# Maximum atomic spin moment and gap between filled and empty levels of sulfur-doped crystals

With PBE in CP2K, the maximum atomic spin moment and gap between filled and empty levels were calculated for 10 sulfur-doped crystals. The table collects the results. All structures were first relaxed with PBEsol, and these relaxed structures were used here.

| crystal | crystal structure | defect | max. spin moment of an atom (μB) | gap between filled and empty levels (eV) |
|---|---|---|---|---|
| KCl | rock salt | S-doped, cell of 32 atoms | 0.932 | 0.000 |
| CaF2 | fluorite | S-doped, cell of 24 atoms | 0.820 | 0.816 |
| CsAs4F13 | I-4 | S-doped, cell of 36 atoms | 0.525 | 0.851 |
| LiI | wurtzite | S-doped, cell of 36 atoms | 0.752 | 0.230 |
| Rb2AgMoCl6 | Fm-3m | S-doped, cell of 30 atoms | 2.857 | 0.000 |
| BaSrI2F2 | P2_1/m | S-doped, cell of 24 atoms | 0.666 | 0.825 |
| CsI3 | Pnma | S-doped, cell of 32 atoms | 0.332 | 0.387 |
| Na2HCl | R-3m | S-doped, −0.8% biaxial strain in the (0001) plane, cell of 28 atoms | 0.836 | 0.000 |
| NaF | rock salt | S-doped, cell of 32 atoms | 0.934 | 0.000 |
| LiCl | Immm | S-doped, +1.6% biaxial strain in the (110) plane, cell of 32 atoms | 0.855 | 0.304 |

As a tendency, gap between filled and empty levels drops as maximum atomic spin moment grows. Entries with a larger maximum atomic spin moment generally show a smaller gap between filled and empty levels. Against this tendency, S-doped BaSrI2F2 has a larger maximum atomic spin moment than S-doped CsI3 (0.666 μB against 0.332 μB) but a larger gap between filled and empty levels (0.825 eV against 0.387 eV). With maximum atomic spin moment values of 0.820 μB and 0.836 μB, S-doped CaF2 and S-doped Na2HCl are almost alike in this respect. Their gap between filled and empty levels, however, differs clearly, at 0.816 eV and 0.000 eV.